### Summary of effective electron mass and band gap for crystals that contain oxygen

We calculated the effective electron mass and band gap of 11 crystals that contain oxygen with r2SCAN, using Quantum ESPRESSO, and the results are given below. Before these calculations, the crystal structures were relaxed with PBEsol.

<table>
<tr><th>crystal</th><th>structure</th><th>electron mass (mₑ)</th><th>band gap (eV)</th></tr>
<tr><td>MgBeO2</td><td>P3m1</td><td>0.43</td><td>5.269</td></tr>
<tr><td>TiSiO4</td><td>Cmmm</td><td>0.88</td><td>1.602</td></tr>
<tr><td>K2O</td><td>antifluorite</td><td>0.41</td><td>2.219</td></tr>
<tr><td>Sc2O3</td><td>P-3m1</td><td>0.93</td><td>4.086</td></tr>
<tr><td>K2SrC2O6</td><td>R-3m</td><td>0.66</td><td>4.486</td></tr>
<tr><td>SrTiO3</td><td>cubic perovskite</td><td>0.59</td><td>2.408</td></tr>
<tr><td>Na3ClO</td><td>Pm-3m</td><td>0.38</td><td>2.658</td></tr>
<tr><td>KLaZr2O6</td><td>Amm2</td><td>0.67</td><td>3.860</td></tr>
<tr><td>ZrHfO4</td><td>Pc</td><td>2.33</td><td>4.514</td></tr>
<tr><td>NbCuO3</td><td>R3c</td><td>0.73</td><td>0.731</td></tr>
<tr><td>LiO</td><td>P6_3/mmc</td><td>0.88</td><td>2.704</td></tr>
</table>

The smallest effective electron mass in the table belonged to Na3ClO (0.38 mₑ), the largest to ZrHfO4 (2.33 mₑ). We saw no clear link between the effective electron mass and the band gap of these crystals.